### Results for crystals of space group R-3m that contain carbon: mean nearest-neighbour distances

For 8 crystals of space group R-3m that contain carbon, the mean nearest-neighbour distances were computed at the r2SCAN+rVV10 level with VASP. The table gives the results. The mean atomic mass is not a result of the calculations. It follows directly from the formula.

| crystal | mean nearest-neighbour distance (Å) | mean atomic mass (u) |
|---|---|---|
| Ta3W2C5 | 2.20 | 97 |
| Hf2Nb2MoC5 | 2.24 | 70 |
| Y2C | 2.48 | 63 |
| Nb4WC5 | 2.23 | 62 |
| HfNb4C5 | 2.24 | 61 |
| Nb2V2MoC5 | 2.15 | 44 |
| Al4C3 | 1.96 | 21 |
| C | 1.42 | 12 |

The mean nearest-neighbour distance spans from 1.42 Å for C to 2.48 Å for Y2C. In most pairs of crystals, the one with the larger mean nearest-neighbour distance also has the higher mean atomic mass. Compare HfNb4C5 and Ta3W2C5: the mean nearest-neighbour distance is 2.24 Å for HfNb4C5 and 2.20 Å for Ta3W2C5, while the mean atomic mass is 61 u and 97 u. Against the tendency, the mean atomic mass of HfNb4C5 is lower. With mean nearest-neighbour distances of 2.20 Å and 2.23 Å, Ta3W2C5 and Nb4WC5 are close in mean nearest-neighbour distance. Their mean atomic masses differ clearly, at 97 u and 62 u.